A table of crystals that contain sodium: net spin moments per atom

Using r2SCAN in VASP 6.6.1, we calculated the net spin moments per atom of 14 crystals that contain sodium, and the results are collected in the table below. The structures used here come from an earlier relaxation with PBE+U, a different method from the one used for the values. Unlike the other columns, the mean atomic mass was not calculated but simply read off the chemical formula.

```
crystal	net moment per atom (μB)	mean atomic mass (u)
KNa2CrO3 (P4_2/mnm)	0.000	26.4
Na2CoSe2O8 (C2/c)	0.000	30.1
Na8Ni2Ag6O9 (P-3)	0.160	43.7
Na2Co2SO6 (P-1)	0.000	26.5
Na3CrCo2O6 (C2/m)	0.250	27.9
Na2Mn3PdO6 (P-1)	0.906	34.4
Na2TiMn3O8 (Cc)	0.786	27.6
Na7VO6 (R3)	0.000	22.0
K2Na2V2O5 (P2_1/c)	0.000	27.8
NaZrMnO4 (Imma)	0.000	33.3
Na2Y2V3O10 (I4/mmm)	0.177	31.6
NaMn3NiO8 (Cm)	0.769	28.8
Na2V3NiO10 (Pm)	0.187	26.1
Na3Li2VO4 (Pmn2_1)	0.200	19.8
```

As far as this table goes, the mean atomic mass and the net spin moment per atom seem to be unrelated. The mean atomic mass of Na3CrCo2O6 (27.9 u) is close to that of Na2TiMn3O8 (27.6 u), but the net spin moment per atom is not: 0.250 μB for Na3CrCo2O6, 0.786 μB for Na2TiMn3O8. The 4 crystals that contain manganese have a mean net spin moment per atom of 0.615 μB, against 0.097 μB for the rest.